**Calculated Fermi velocity and density of states near the Fermi level for crystals of space group P4/mmm**

Here are 19 crystals of space group P4/mmm with their Fermi velocity and density of states near the Fermi level. The values come from LDA calculations run in SIESTA. The crystal structures were relaxed beforehand with a different method, r2SCAN. The values for mean atomic mass follow from the formula alone and weren't calculated.

```
crystal  mean Fermi velocity (×10⁵ m/s)  DOS within 0.2 eV of the Fermi level (states/eV per atom)  mean atomic mass (u)
HfTaB2                             7.72                                                       0.32                  95.3
Al2CuRh                            7.18                                                       0.30                  55.1
ZnNi                               7.06                                                       0.30                  62.0
Al2PtRh                            5.81                                                       0.41                  88.0
TiVN2                              5.04                                                       0.65                  31.7
NiRuSi2                            4.76                                                       0.35                  54.0
TiGa3                              4.58                                                       0.66                  64.3
Nb2PtRu                            4.52                                                       0.76                 120.5
Al2RhIr                            4.47                                                       0.28                  87.3
NbAlRu2                            4.33                                                       0.33                  80.5
TiAlRu2                            3.91                                                       0.64                  69.2
CoRuSi2                            3.89                                                       0.46                  54.0
NbAlCo2                            3.82                                                       0.75                  59.4
ZrVN2                              3.80                                                       0.80                  42.5
PdRu                               3.75                                                       1.56                 103.7
TiAg3                              3.71                                                       0.84                  92.9
IrRuSi2                            3.49                                                       0.65                  87.4
Al2CoRh                            3.27                                                       0.42                  54.0
FeNiPt2                            2.99                                                       0.96                 126.2
```

There is a general tendency for the Fermi velocity to be lower where the density of states near the Fermi level is higher, with some exceptions. It doesn't hold for Nb2PtRu and Al2CoRh. With 0.76 states/eV per atom against 0.42 states/eV per atom, Nb2PtRu has the higher density of states near the Fermi level of the two, yet its Fermi velocity (4.52 ×10⁵ m/s) is higher than that of Al2CoRh (3.27 ×10⁵ m/s). Al2PtRh also goes against the trend when compared with Al2RhIr. Its density of states near the Fermi level is higher at 0.41 states/eV per atom against 0.28 states/eV per atom, while its Fermi velocity is higher at 5.81 ×10⁵ m/s against 4.47 ×10⁵ m/s. Of all the crystals listed, HfTaB2 has the highest Fermi velocity and FeNiPt2 the lowest Fermi velocity: 7.72 ×10⁵ m/s and 2.99 ×10⁵ m/s, respectively.